# Results for crystals of two elements, densities of states near the Fermi level

Below are the densities of states near the Fermi level for 9 crystals of two elements, calculated with PBEsol as implemented in VASP. Unlike the other columns, the mean atomic mass is simply worked out from the formula.

```
crystal	structure	DOS within 0.2 eV of the Fermi level (states/eV per atom)	mean atomic mass (u)
La3Pb7	Cmmm	0.6	187
WMo2	Cmmm	0.6	125
NiRh	R-3m	1.8	81
Al2Mo5	R-3m	0.6	76
NbFe	Cmmm	0.8	74
CrMo	Cmmm	0.8	74
Si5Pb	P3m1	0.2	58
AlCu2	Cmcm	0.3	51
Fe2Si	I4/mmm	0.7	47
```

Of all the entries, NiRh shows the highest density of states near the Fermi level (1.8 states/eV per atom) and Si5Pb the lowest (0.2 states/eV per atom). Sorting by density of states near the Fermi level tells little about the mean atomic mass here, as the two do not appear to be related.